**Maximum zone-centre phonon frequency without LO shift and c-axis product of resistivity and mean free path of crystals of space group P3m1**

VASP calculations with PBEsol give the maximum zone-centre phonon frequency without LO shift and c-axis product of resistivity and mean free path of the 9 crystals of space group P3m1 listed here.

| crystal | max. phonon at Γ, no LO shift (cm⁻¹) | c-axis product of resistivity and mean free path (×10⁻¹⁶ Ω m²) |
|---|---|---|
| InAuPtSn | 185 | 18.478 |
| In2Ni2Au | 236 | 16.698 |
| Ta2VCN2 | 692 | 110.462 |
| AlCuIr | 370 | 12.193 |
| AlCuIr2 | 345 | 12.719 |
| ZrHfCN | 701 | 8.124 |
| AuPdSiSb | 211 | 11.977 |
| CuIr | 252 | 9.071 |
| AgRh2Ru | 261 | 9.935 |

Extremes of maximum zone-centre phonon frequency without LO shift: ZrHfCN at 701 cm⁻¹ and InAuPtSn at 185 cm⁻¹. C-axis product of resistivity and mean free path and maximum zone-centre phonon frequency without LO shift show no clear relation in this table. A mean maximum zone-centre phonon frequency without LO shift of 211 cm⁻¹ holds for the 3 crystals that contain gold, compared with 437 cm⁻¹ for the others.